**A comparison of formation energy, maximum zone-centre phonon frequency without LO shift and minimum optical phonon frequency across crystals that contain copper**

Listed below are the formation energy, maximum zone-centre phonon frequency without LO shift and minimum optical phonon frequency of 8 crystals that contain copper, each of them calculated at the PBEsol level with GPAW 26.7.0.

```
crystal     structure  formation energy (eV/atom)  max. phonon at Γ, no LO shift (cm⁻¹)  min. optical phonon at Γ (cm⁻¹)
ZnAl4Cu          I422                     -0.0685                                 315.1                            124.2
TiCu          WC type                      0.0978                                 252.7                            121.5
LuInCu2       Heusler                     -0.3404                                 164.2                            118.3
Al4CoNi2Cu       Pmmm                     -0.5386                                 372.8                            108.9
GaCu2Bi         P-6m2                      0.0562                                 247.0                            104.6
Cu2AgSn         F-43m                      0.0969                                 164.1                            103.7
Ga5CuS8         P-42m                     -0.6654                                 395.4                             71.1
MgCuSe2         P-6m2                     -0.5510                                 319.9                             51.5
```

Of all the crystals listed, TiCu shows the highest formation energy (0.0978 eV/atom), while the lowest formation energy belongs to Ga5CuS8 (-0.6654 eV/atom). Looking across the table, the formation energy is mostly lower where the maximum zone-centre phonon frequency without LO shift is higher, even if this does not hold for every pair of crystals. An exception can be seen in TiCu compared with LuInCu2, since TiCu has a higher maximum zone-centre phonon frequency without LO shift (252.7 cm⁻¹ as opposed to 164.2 cm⁻¹) but a higher formation energy (0.0978 eV/atom as opposed to -0.3404 eV/atom). Although the maximum zone-centre phonon frequency without LO shift of ZnAl4Cu (315.1 cm⁻¹) is almost identical to that of MgCuSe2 (319.9 cm⁻¹), the two differ markedly in formation energy, with -0.0685 eV/atom against -0.5510 eV/atom.